This entry collects surface energy and mean nearest-neighbour distance for 13 films that contain gallium. The values come from PET-OMat-S calculations carried out in UPET 0.3.1.

| crystal | crystal structure | film | surface energy (J/m²) | mean nearest-neighbour distance (Å) |
|---|---|---|---|---|
| GaSb(100) | I-4m2 | 8.2 Å | 0.289 | 2.855 |
| AlGa2Sb3(010) | Imm2 | 19.5 Å | 0.444 | 2.683 |
| NaLiGa8(010) | C2/m | 4.2 Å | 0.492 | 2.648 |
| GaAuTe2(11-20) | R3m | 9.1 Å | 0.062 | 2.647 |
| GaIr(110) | CsCl type | 6.5 Å | 1.190 | 2.606 |
| Ga4InSb2As3(010) | Imm2 | 8.5 Å | 0.446 | 2.555 |
| GaIn2As3(100) | Imm2 | 8.4 Å | 0.457 | 2.548 |
| GaInAs2(010) | Cm | 10.5 Å | 0.470 | 2.531 |
| AlGa4As5(100) | I-4 | 9.0 Å | 0.841 | 2.520 |
| Ga2InAsP2(100) | Imm2 | 6.1 Å | 0.618 | 2.420 |
| GaInP2(11-20) | P3m1 | 6.1 Å | 0.568 | 2.407 |
| GaP(110) | zinc blende | 7.8 Å | 0.742 | 2.359 |
| InGaZnO4(11-20) | R3m | 5.0 Å | 1.080 | 1.959 |

GaIr(110) has the highest surface energy in the table, at 1.190 J/m², while GaAuTe2(11-20) has the lowest, at 0.062 J/m². Crystals with a larger mean nearest-neighbour distance generally have a lower surface energy, though not without exception. The tendency does not hold for GaIr(110) and GaInP2(11-20). Although GaIr(110) has a larger mean nearest-neighbour distance (2.606 Å, against 2.407 Å for GaInP2(11-20)), its surface energy of 1.190 J/m² is higher than the 0.568 J/m² of GaInP2(11-20).